## Calculated ionisation energy, electron affinity and band gap of films with (11-20) faces

The table lists the ionisation energy, electron affinity and band gap of 15 films with (11-20) faces, calculated with PBEsol in SIESTA. Before the properties were calculated, each structure had been relaxed at the r2SCAN level.

| crystal | crystal structure | film | ionisation energy (eV) | electron affinity (eV) | band gap (eV) |
|---|---|---|---|---|---|
| NaBiO3(11-20) | R-3 | 5.6 Å | 6.286 | 5.35 | 0.938 |
| Al4Sb3As(11-20) | R3m | 10.7 Å | 4.820 | 4.25 | 0.567 |
| KAsF6(11-20) | R-3 | 3.7 Å | 9.058 | 3.27 | 5.785 |
| In5P3N2(11-20) | R3m | 7.8 Å | 5.096 | 4.39 | 0.702 |
| Zn4HgTe5(11-20) | R3m | 8.7 Å | 5.240 | 3.59 | 1.653 |
| Tl3AsSe3(11-20) | R3m | 4.9 Å | 4.350 | 2.51 | 1.840 |
| ScInO3(11-20) | P3m1 | 10.1 Å | 4.324 | 2.50 | 1.823 |
| BaMgC2O6(11-20) | R-3m | 5.0 Å | 6.102 | 1.96 | 4.139 |
| Ge3Sn(11-20) | R3m | 6.3 Å, H-capped | 4.496 | 3.34 | 1.152 |
| Ga4BSb2As3(11-20) | R3m | 4.0 Å | 5.080 | 3.69 | 1.389 |
| Ga3AlAs4(11-20) | P3m1 | 8.0 Å | 5.261 | 3.74 | 1.517 |
| GaInAsN(11-20) | P3m1 | 3.7 Å | 5.288 | 3.37 | 1.915 |
| Sn3TeSeS(11-20) | P3m1 | 4.2 Å | 4.701 | 3.58 | 1.125 |
| AlInSbP(11-20) | R3m | 8.5 Å | 4.997 | 3.88 | 1.114 |
| NaSnP(11-20) | P6_3mc | 5.9 Å | 3.912 | 2.93 | 0.978 |

The largest band gap in the set belonged to KAsF6(11-20), at 5.785 eV, while Al4Sb3As(11-20) had the smallest band gap, at 0.567 eV. The band gap tended to be smaller where the electron affinity was larger, with some exceptions. For Zn4HgTe5(11-20) and NaSnP(11-20), the relation was reversed: Zn4HgTe5(11-20) had the larger electron affinity (3.59 eV, compared with 2.93 eV), yet its band gap (1.653 eV) was larger than that of NaSnP(11-20) (0.978 eV).